For 10 point defects in crystals that contain germanium I calculated the outward shift of the neighbours and maximum shift of a host atom with Tersoff, running the calculations in LAMMPS. The table lists the results.

```
crystal  crystal structure                                                                              defect  mean outward shift of neighbours (Å)  max. shift of a host atom (Å)
Si7Ge3                 R3m                                   Si-on-Ge antisite (site 3 of 3), cell of 30 atoms                                 -0.03                          0.035
Si3Ge5               P-43m                                  Si-on-Ge antisite (next to 4 Ge), cell of 32 atoms                                 -0.03                          0.033
Si3Ge7                 R3m                                   Ge-on-Si antisite (site 3 of 3), cell of 40 atoms                                  0.03                          0.036
Si5Ge3                C2/c                                   Ge-on-Si antisite (site 3 of 3), cell of 32 atoms                                  0.03                          0.035
Si3Ge2                Imm2                                         Ge vacancy (next to 4 Ge), cell of 29 atoms                                  0.10                          0.125
SiGe3                 R-3m  Ge vacancy (site 2 of 3), +1% biaxial strain in the (0001) plane, cell of 31 atoms                                  0.13                          0.163
Si2Ge                   Cm                                          Si vacancy (site 6 of 8), cell of 23 atoms                                  0.13                          0.229
Si3Ge                 P3m1                                                        Ge vacancy, cell of 35 atoms                                  0.17                          0.223
SiGe                 I-4m2                                Si vacancy (next to 2 Ge and 2 Si), cell of 29 atoms                                  0.20                          0.270
Si11Ge                  C2                                          Si vacancy (site 1 of 6), cell of 35 atoms                                  0.21                          0.239
```

The maximum shift of a host atom is largest for the Si vacancy in SiGe, at 0.270 Å, and smallest for the Si-on-Ge antisite in Si3Ge5, at 0.033 Å. Most crystals with a larger outward shift of the neighbours also come out with a larger maximum shift of a host atom. This does not hold for the Ge vacancy in Si3Ge and the Si vacancy in Si2Ge: the Ge vacancy in Si3Ge has the larger outward shift of the neighbours of the two, 0.17 Å against 0.13 Å, and still the smaller maximum shift of a host atom, 0.223 Å against 0.229 Å.